Below you will find 11 crystals of space group P3m1, together with their band gaps. These numbers were calculated using VASP 6.6.1 and HSE06. These calculations start from crystal structures that had been relaxed with another method, namely PBEsol. Bear in mind that the mean atomic mass needs no calculation of this kind, since it comes straight from the formula.

| crystal | mean atomic mass (u) | band gap (eV) |
|---|---|---|
| ZnCd3TeSe3 | 95.89 | 1.522 |
| GaIn2SbAs2 | 95.16 | 0.000 |
| Ga2In2As3P | 78.10 | 0.916 |
| AlB2Sb3 | 68.98 | 0.000 |
| Al4Ga2SbAs5 | 61.98 | 0.735 |
| YIn4As3N8 | 55.31 | 0.000 |
| AlIn3N4 | 53.43 | 1.295 |
| LaScO3 | 46.37 | 5.199 |
| MgZn2S3 | 41.87 | 3.601 |
| Ga3AlN4 | 36.52 | 3.679 |
| TiGe3O8 | 32.81 | 5.132 |

The mean band gap is 0.413 eV for the 4 crystals that contain arsenic, and 2.918 eV for those that do not. There is a tendency here: the larger the band gap, the lower the mean atomic mass. It does not hold for every pair. Compared with YIn4As3N8, ZnCd3TeSe3 has the larger band gap (1.522 eV against 0.000 eV), yet its mean atomic mass of 95.89 u is higher than the 55.31 u of YIn4As3N8.